I ran MACE-MPA-0+D3(BJ) calculations in MACE for 19 crystals of space group P3m1 that contain oxygen, and the table below gives the density and mean nearest-neighbour distance that came out of them. The mean atomic mass follows from the formula of each crystal and is not one of the calculated results.

| crystal | mean atomic mass (u) | density (g/cm³) | mean nearest-neighbour distance (Å) |
|---|---|---|---|
| CeSO | 63 | 5.31 | 2.4569 |
| SrCeO3 | 55 | 5.98 | 2.2976 |
| YInO3 | 50 | 6.34 | 2.2281 |
| YScO3 | 36 | 4.88 | 2.1609 |
| BaZr2TiPb2O9 | 62 | 7.24 | 2.1372 |
| Ba2SrTi3O9 | 43 | 5.64 | 2.0629 |
| LaAlO3 | 43 | 5.44 | 2.0346 |
| YGaO3 | 41 | 5.46 | 2.0210 |
| MgZnCdO3 | 42 | 5.15 | 2.0112 |
| Mg2ZnCdO4 | 36 | 4.64 | 1.9960 |
| AlAgO2 | 42 | 6.31 | 1.9907 |
| Mg3Zn2CdO6 | 34 | 4.51 | 1.9898 |
| MgZn3O4 | 36 | 4.89 | 1.9835 |
| BeCd3O4 | 51 | 6.10 | 1.9785 |
| HfTi2SnO8 | 43 | 2.63 | 1.8363 |
| ZrSi2SnO8 | 33 | 2.42 | 1.7456 |
| ZrSiGe2O8 | 33 | 2.41 | 1.7071 |
| HfSi3O8 | 33 | 2.72 | 1.6419 |
| Si3SnO8 | 28 | 2.33 | 1.6338 |

The mean atomic mass follows the density fairly well, in the sense that crystals whose density is higher mostly have a higher mean atomic mass too. Not every pair fits, though. AlAgO2 has a density of 6.31 g/cm³ and CeSO one of 5.31 g/cm³, so AlAgO2 is the one with the higher density, and still its mean atomic mass of 42 u is lower than the 63 u of CeSO. CeSO is the less dense of the two even though its atoms are heavier, because they take up more room, 19.603 Å³ per atom against 10.978 Å³ for AlAgO2. Since density is the mean atomic mass divided by the volume per atom, this accounts for it entirely. A further case is MgZn3O4 set against HfTi2SnO8. Even though the density of MgZn3O4 (4.89 g/cm³) is higher than that of HfTi2SnO8 (2.63 g/cm³), its mean atomic mass is lower, at 36 u compared with 43 u for HfTi2SnO8. The lower density of HfTi2SnO8 compared with MgZn3O4, despite its heavier atoms, comes down to volume. Each atom takes up 27.374 Å³, against 12.077 Å³ for MgZn3O4, and since density is mean atomic mass over volume per atom, that is the whole explanation. Whether all of these crystals can be made is not something these calculations can tell, and some of them exist only on paper so far.